# Minimum direct gaps of crystals of four elements

For 12 crystals of four elements, the minimum direct gaps were computed at the AM05+U level with VASP. The results are collected in the table. Structural relaxation was carried out in advance with PBEsol. Unlike the other values, the mean atomic mass follows from the chemical formula.

| crystal | mean atomic mass (u) | minimum direct gap (eV) |
|---|---|---|
| Cd2GeSnO6 (R3) | 51.2 | 0.9 |
| AlInCu2O4 (C2/m) | 41.6 | 1.8 |
| KLaHfO4 (P4/nmm) | 60.1 | 3.6 |
| Ca2Ti2S3O3 (Fmm2) | 32.0 | 0.9 |
| Mg2GeSnO6 (R3) | 33.6 | 2.8 |
| ScInCu2O4 (C2/m) | 43.9 | 1.9 |
| KLaZrO4 (P4/nmm) | 47.6 | 3.6 |
| Ba2SrTi3O9 (Cmmm) | 43.3 | 2.3 |
| Ba2HfTiO6 (P4/mmm) | 59.7 | 2.8 |
| KLaTiO4 (P4/nmm) | 41.4 | 3.3 |
| GaInCu2O4 (C2/m) | 47.0 | 1.4 |
| Ca2Hf2S3O3 (Fmm2) | 58.1 | 1.6 |

For these crystals, the minimum direct gap cannot be judged from the mean atomic mass, as no clear trend is seen. When the 3 crystals that contain potassium are taken separately, their mean minimum direct gap is 3.5 eV, against 1.8 eV for all others. A close match in the mean atomic mass is found between KLaZrO4 and GaInCu2O4 (47.6 u and 47.0 u). Their minimum direct gaps, 3.6 eV and 1.4 eV, are clearly apart.

Such calculations give no indication of whether every one of these crystals can be made, and some of them exist only on paper.